For 11 crystals of space group P3m1 that contain selenium, the Young's modulus, bulk modulus, density and lattice parameter a were computed with PET-OMat-S+D3(BJ) in UPET. The table shows them.

\begin{tabular}{lrrrr}
\hline
crystal & Young's modulus (GPa) & bulk modulus (GPa) & density (g/cm³) & a (Å) \\
\hline
Cd2SeS & 40.04 & 53.4 & 5.2 & 4.236 \\
Hg3TeSeS & 33.82 & 45.2 & 7.7 & 4.391 \\
Zn3CdTe2SeS & 45.17 & 50.7 & 5.4 & 4.157 \\
In2SeS & 39.99 & 29.6 & 5.1 & 3.964 \\
Hg2SeS & 40.34 & 51.3 & 7.7 & 4.274 \\
Mg4Te3Se & 29.74 & 39.2 & 3.7 & 4.458 \\
Hg4Te3Se & 32.77 & 40.2 & 7.8 & 4.568 \\
TiSn2Se3S3 & 52.79 & 40.1 & 5.0 & 3.673 \\
Al3GaTe2Se2 & 41.31 & 27.5 & 4.3 & 3.911 \\
ZrSeS & 66.41 & 40.4 & 4.8 & 3.691 \\
GaIn3TeSeS2 & 40.82 & 29.4 & 5.1 & 3.976 \\
\hline
\end{tabular}

As a tendency, a higher Young's modulus goes with a smaller lattice parameter a. Zn3CdTe2SeS and In2SeS go against this. The Young's modulus of Zn3CdTe2SeS is higher (45.17 GPa against 39.99 GPa), but its lattice parameter a is larger (4.157 Å against 3.964 Å).